# Table of mean nearest-neighbour distance, density and formation energy for crystals that contain antimony

The table lists the mean nearest-neighbour distance, density and formation energy of 9 crystals that contain antimony, which we calculate with PET-OMat-S+D3(BJ) in UPET. We add the mean atomic mass from the formula. It is not a result of the calculations.

| crystal | mean nearest-neighbour distance (Å) | mean atomic mass (u) | density (g/cm³) | formation energy (eV/atom) |
|---|---|---|---|---|
| BiSbS3 (C2/m) | 2.57 | 85.38 | 5.901 | −0.3589 |
| Sb2S3 (C2/m) | 2.51 | 67.94 | 4.720 | −0.3407 |
| Bi4Sb4TeSe5S6 (Pm) | 2.79 | 101.89 | 6.377 | −0.3246 |
| Al2GaSbP2 (I-4m2) | 2.43 | 51.23 | 3.711 | −0.2904 |
| Bi5SbTe9 (Cm) | 3.08 | 154.34 | 7.633 | −0.2068 |
| Al5In3Sb4As2P2 (Cm) | 2.52 | 73.64 | 4.529 | −0.1592 |
| GaInSbP (Cm) | 2.49 | 84.32 | 5.196 | −0.1447 |
| Sc2Al2GaSb5 (Cc) | 2.69 | 82.24 | 4.389 | −0.1438 |
| Sb2Te3 (Pnma) | 2.91 | 125.26 | 6.541 | −0.0909 |

In most cases, a higher density goes with a higher mean atomic mass. Sb2S3 and Sc2Al2GaSb5 go against this tendency. The density of Sb2S3 is higher (4.720 g/cm³ against 4.389 g/cm³), yet its mean atomic mass is lower (67.94 u against 82.24 u). The volume per atom of Sc2Al2GaSb5 is 31.12 Å³, while that of Sb2S3 is 23.90 Å³. This difference outweighs the heavier atoms of Sc2Al2GaSb5 and makes it the less dense crystal. Bi5SbTe9 has the highest density in the table, 7.633 g/cm³, and Al2GaSbP2 has the lowest density, 3.711 g/cm³. Among the crystals that contain tellurium, 3 in all, the mean density is 6.850 g/cm³. For the rest it is 4.741 g/cm³.